Calculated values: minimum optical phonon frequency, Debye temperature and shear modulus of crystals of space group P4/mmm

For 8 crystals of space group P4/mmm, the minimum optical phonon frequency, Debye temperature and shear modulus given below were calculated with PET-OMat-S using UPET.

```
crystal     min. optical phonon at Γ (cm⁻¹)  elastic Debye temperature (K)  shear modulus (GPa)
Al5Fe3                                131.9                            647                104.3
Al3AuRu2                               72.3                            417                 86.5
Nb2MnFe                               117.1                            389                 68.5
NaLiCl2                               -71.4                            345                 16.7
NbMo                                   99.5                            331                 59.2
MnPt                                  165.4                            298                 67.8
Ta4Co4NiRu                             52.9                            293                 58.8
MnFeW2                                109.1                            277                 56.5
```

- The Debye temperature is highest for Al5Fe3, with 647 K, and lowest for MnFeW2, with 277 K.
- The Debye temperature and the shear modulus tend to rise together in this table.
- One departure from the trend concerns NaLiCl2 and MnPt. The Debye temperature is 345 K for NaLiCl2 and 298 K for MnPt, while the shear modulus is 16.7 GPa and 67.8 GPa respectively, so the shear modulus of NaLiCl2 is lower.

Following common practice, the table gives imaginary phonon frequencies as negative numbers. A structure with such a frequency is not stable in the form shown.